Listed here are change in volume per atom and distance to the site's neighbours for 9 point defects in crystals that contain silicon. The values were obtained from calculations with SevenNet-0 in SevenNet 0.13.0.

| crystal | crystal structure | defect | change in volume (%) | mean distance to neighbours (Å) |
|---|---|---|---|---|
| SiGe5Sn2 | R3m | 25% Bi | 2.17 | 2.836 |
| Ti3TaSi8 | Amm2 | 4.17% Sb | 1.67 | 2.734 |
| Si2Ge | Cm | As-doped, cell of 24 atoms | 0.46 | 2.460 |
| CdSiP2 | I-42d | 25% Zn | -2.69 | 2.442 |
| Si5Ge3 | P3m1 | As-doped, cell of 32 atoms | -0.08 | 2.442 |
| Si2N2O | Cmc2_1 | Cl-doped, cell of 30 atoms | 2.75 | 2.195 |
| SnSiO4 | P-42_1m | 12.5% N | 2.87 | 2.083 |
| SiGe6Sn | R3m | C-doped, cell of 32 atoms | -3.95 | 2.058 |
| Si3C2 | R-3m | B-doped, cell of 40 atoms | 0.77 | 2.013 |

The largest distance to the site's neighbours in the table is found for SiGe5Sn2 with 25% Bi (2.836 Å), the smallest for B-doped Si3C2 (2.013 Å). Across the table, the distance to the site's neighbours shows no clear dependence on the change in volume per atom.